Results for films with (10-10) faces: surface energy and density of states near the Fermi level

Each row of the table is one of 8 films with (10-10) faces. The columns hold surface energy and density of states near the Fermi level, and these were computed in VASP with PBEsol.

| crystal | crystal structure | film | surface energy (J/m²) | DOS within 0.2 eV of the Fermi level (states/eV per atom) |
|---|---|---|---|---|
| Hf2CN(10-10) | P-3m1 | 8.2 Å | 2.797 | 0.6 |
| FeNi(10-10) | R-3m | 3.6 Å | 2.627 | 1.2 |
| WMoN2(10-10) | P-3m1 | 7.3 Å | 2.298 | 0.4 |
| ScHf5(10-10) | P-62m | 14.3 Å | 2.154 | 0.8 |
| ZrHf(10-10) | R-3m | 4.5 Å | 1.806 | 1.7 |
| Cu(10-10) | hcp | 8.7 Å | 1.680 | 0.4 |
| AlCu(10-10) | R-3m | 6.4 Å | 1.139 | 0.3 |
| MgPdO2(10-10) | R-3m | 5.3 Å | 0.735 | 0.9 |

Put the surface energy column next to the density of states near the Fermi level column and no pattern appears. In this set there is no clear link between them. For the surface energy, the two ends of the range are Hf2CN(10-10) and MgPdO2(10-10). Hf2CN(10-10) sits at the top with 2.797 J/m², and MgPdO2(10-10) sits at the bottom with 0.735 J/m².